The table lists 7 crystals of space group Cmc2_1 together with their formation energy, effective electron mass and band gap, calculated with LDA in SIESTA. The column of mean atomic masses does not derive from the calculations. It follows from the composition given by the formula.

```
crystal      formation energy (eV/atom)  electron mass (mₑ)  mean atomic mass (u)  band gap (eV)
Cd3Se2S                           -0.58                 0.1                 87.87          0.821
Si3GeC2                            0.05                 0.3                 30.15          1.121
MgZnCdTeSe2                       -0.67                 0.1                 81.27          1.259
Mg2CdSe2S                         -1.09                 0.2                 58.50          2.126
Mg3Se2S                           -1.36                 0.2                 43.82          2.775
LiGe2N3                           -0.75                 0.3                 32.37          2.991
LiSi2N3                           -1.67                 0.7                 17.52          4.928
```

- The formation energy and the band gap tend to move in opposite directions across the table.
- A counterexample is provided by Si3GeC2 and Cd3Se2S. The formation energy is 0.05 eV/atom for Si3GeC2 and -0.58 eV/atom for Cd3Se2S, so that of Si3GeC2 is higher. The band gap is 1.121 eV for Si3GeC2 and 0.821 eV for Cd3Se2S, so that of Si3GeC2 is larger.
- The band gap ranges from 0.821 eV for Cd3Se2S to 4.928 eV for LiSi2N3.
- A mean band gap of 1.402 eV is found for the 3 crystals that contain cadmium, and one of 2.954 eV for the rest.

With LDA, calculated band gaps generally fall below the measured values.